This table gives the formation energy and volume per atom for 8 crystals of space group Pmmm that contain silicon. The values come from calculations with PBEsol, done in Quantum ESPRESSO.

```
crystal      formation energy (eV/atom)  volume per atom (Å³)
ZrTiSiGe                          -0.59                 16.48
Ti2Nb2PdSi3                       -0.55                 14.80
HfTi2TaSi4                        -0.50                 15.23
ZrTi2MoSi4                        -0.48                 15.00
Ti2TaVSi4                         -0.47                 14.07
Ti2VMoSi4                         -0.46                 13.79
ZrTiV2Si4                         -0.45                 14.16
Ti2VWSi4                          -0.40                 13.83
```

As a tendency, the formation energy is lower in crystals whose volume per atom is larger. This does not hold for every pair. HfTi2TaSi4 does not fit the pattern when set beside Ti2Nb2PdSi3. Its volume per atom is larger (15.23 Å³ against 14.80 Å³). Its formation energy is higher (-0.50 eV/atom against -0.55 eV/atom). If only the 4 crystals that contain vanadium are counted, the mean volume per atom is 13.96 Å³. The other crystals give a mean of 15.38 Å³.